Calculations with PBE in CP2K 2026.2 supply the mean nearest-neighbour distance and band gap of the 8 sheets that contain tin shown below.

| crystal | mean nearest-neighbour distance (Å) | band gap (eV) |
|---|---|---|
| Sn3Se3S2O | 2.4731 | 1.155 |
| GeSn3C4 | 1.9743 | 1.348 |
| SnC | 2.0815 | 1.159 |
| TiSn3Se4S4 | 2.6046 | 0.000 |
| Pt2SnTeSe3S2 | 2.5103 | 1.098 |
| NbSnTe4 | 2.8616 | 0.000 |
| WSnSeS3 | 2.4656 | 0.000 |
| HfPtSnSe6 | 2.6192 | 0.837 |

A similar mean nearest-neighbour distance, 2.6046 Å for TiSn3Se4S4 and 2.6192 Å for HfPtSnSe6, is accompanied here by a distinct difference in band gap, 0.000 eV as compared with 0.837 eV. Taken as a whole, the table shows a smaller band gap for crystals whose mean nearest-neighbour distance is larger. Compare Pt2SnTeSe3S2 and WSnSeS3: the mean nearest-neighbour distance is larger for Pt2SnTeSe3S2 (2.5103 Å against 2.4656 Å), whereas the band gap of Pt2SnTeSe3S2 is larger (1.098 eV against 0.000 eV). This does not follow the tendency.